### Crystals of three elements: volumes per atom

For 9 crystals of three elements, the table gives the volumes per atom obtained from PET-OMat-S+D3(BJ) calculations in UPET. Mean atomic masses in the table follow directly from the formulas and are not results of the calculations.

```
crystal   structure  volume per atom (Å³)  mean atomic mass (u)
TaNb2Sb3         Cm                 20.79                122.01
Ga4BiSb3         Cm                 29.64                106.64
WMoS4          Pmma                 17.58                 68.01
BaMg2As2      P-3m1                 26.50                 67.16
CdSnO2         P4mm                 16.58                 65.78
GaInS3           Cc                 23.64                 56.14
BeWO4         F-43m                 20.52                 42.81
ZrTiO4       I4_1md                 11.68                 33.85
ZrSiO4     I4_1/amd                 11.02                 30.55
```

Taken over the whole table, a larger volume per atom is mostly found together with a higher mean atomic mass. Compare WMoS4 and GaInS3. Although the mean atomic mass of WMoS4 is higher (68.01 u against 56.14 u), its volume per atom (17.58 Å³) is smaller than the 23.64 Å³ of GaInS3.

At 29.64 Å³, the volume per atom of Ga4BiSb3 is the largest in the set. That of ZrSiO4, 11.02 Å³, is the smallest. WMoS4 and BaMg2As2 have nearly the same mean atomic mass (68.01 u and 67.16 u) but clearly different volumes per atom: 17.58 Å³ and 26.50 Å³. The 4 crystals that contain oxygen have a mean volume per atom of 14.95 Å³, the others one of 23.63 Å³.